**Calculated minimum direct gap and volume per atom of crystals of space group Pmm2**

Here I report calculated minimum direct gap and volume per atom for 7 crystals of space group Pmm2. All values come from PBEsol calculations carried out in VASP.

```
crystal,minimum direct gap (eV),volume per atom (Å³)
Cd4Te3Se,0.470,32.6
Nb2AgBiO6,0.352,12.5
Mg2ZrGeO6,2.841,12.6
Al5GaAs6,1.317,22.9
NaZr2AlO6,2.489,13.3
Zr2HfSnO8,2.574,11.2
KLaHf2O6,3.709,13.6
```

Cd4Te3Se shows the largest volume per atom in the table, 32.6 Å³, while Zr2HfSnO8 shows the smallest, 11.2 Å³. Sorting the crystals by minimum direct gap reveals no clear pattern in the volume per atom. Among the crystals, 3 contain zirconium. Their mean volume per atom is 12.4 Å³, compared with 20.4 Å³ for the others.